## A look at surface energy and mean nearest-neighbour distance in films with (11-20) faces that contain arsenic

What follows are the calculated surface energy and mean nearest-neighbour distance of 16 films with (11-20) faces that contain arsenic. The method was PET-OMat-S, and the program was UPET 0.3.1.

```
crystal             crystal structure    film  surface energy (J/m²)  mean nearest-neighbour distance (Å)
Al3AsPN(11-20)                   P3m1   3.7 Å                    0.2                                 2.10
MgSiAs2(11-20)                   P3m1   8.0 Å                    0.3                                 2.38
PdAs2O6(11-20)                  P-31m   4.9 Å                    0.3                                 1.81
AlGa2Sb2As(11-20)                P3m1   4.3 Å                    0.4                                 2.54
GaIn2As2P(11-20)                 P3m1   8.4 Å                    0.4                                 2.52
AlGa2SbAs2(11-20)                P3m1   4.2 Å                    0.4                                 2.47
GaInAs2(11-20)                    R3m  10.6 Å                    0.4                                 2.53
AlIn2As3(11-20)                  P3m1   6.3 Å                    0.5                                 2.56
Al2Ga2InAs5(11-20)                R3m   6.1 Å                    0.6                                 2.49
AlGa2As3(11-20)                  P3m1   8.1 Å                    0.6                                 2.47
AlBAs2(11-20)                     R3m   5.6 Å                    0.6                                 2.16
CaAl2GaAs(11-20)                 P3m1   4.2 Å                    0.7                                 2.64
NaBeAs(11-20)                P6_3/mmc   3.8 Å                    0.7                                 2.32
AlB4As5(11-20)                    R3m   5.3 Å                    1.0                                 2.09
TiAs(11-20)                  P6_3/mmc   5.5 Å                    1.3                                 2.47
Ta2AsP(11-20)                   P-6m2   6.6 Å                    2.0                                 2.51
```

At the top of the mean nearest-neighbour distance scale sits CaAl2GaAs(11-20), with 2.64 Å. At the bottom sits PdAs2O6(11-20), with 1.81 Å. Knowing the surface energy of a crystal here says little about its mean nearest-neighbour distance.